**Films that contain oxygen and their density of states near the Fermi level, surface energy and maximum atomic spin moment**

The density of states near the Fermi level, surface energy and maximum atomic spin moment shown here for 7 films that contain oxygen were obtained by calculation, with r2SCAN as the method and VASP 6.6.1 as the program.

| crystal | crystal structure | film | DOS within 0.2 eV of the Fermi level (states/eV per atom) | surface energy (J/m²) | max. spin moment of an atom (μB) |
|---|---|---|---|---|---|
| Sr2VO4(001) | I4/mmm | 18.8 Å | 0.3 | 0.72 | 1.0 |
| VO2(101) | rutile | 4.8 Å | 0.2 | 1.04 | 1.1 |
| CoPtO2(11-20) | R-3m | 8.4 Å | 0.3 | 1.74 | 2.2 |
| CrAg2O2(10-10) | P-3m1 | 10.1 Å | 0.2 | 1.18 | 2.8 |
| Sr2FeO3(001) | Immm | 12.4 Å | 0.1 | 0.72 | 3.6 |
| Sr2FeCuSO3(100) | P4/nmm | 9.6 Å | 0.1 | 0.94 | 4.0 |
| LiFeO2(001) | I4_1/amd | 8.1 Å | 0.2 | 0.94 | 4.1 |

No crystal in the table exceeds LiFeO2(001) in maximum atomic spin moment, which reaches 4.1 μB there, and none falls below Sr2VO4(001), at 1.0 μB. On the whole, crystals with a larger maximum atomic spin moment have a lower density of states near the Fermi level, though there are exceptions. One exception is LiFeO2(001) compared with Sr2FeO3(001). Although the maximum atomic spin moment of LiFeO2(001) is larger, at 4.1 μB against 3.6 μB, its density of states near the Fermi level of 0.2 states/eV per atom is higher than the 0.1 states/eV per atom of Sr2FeO3(001).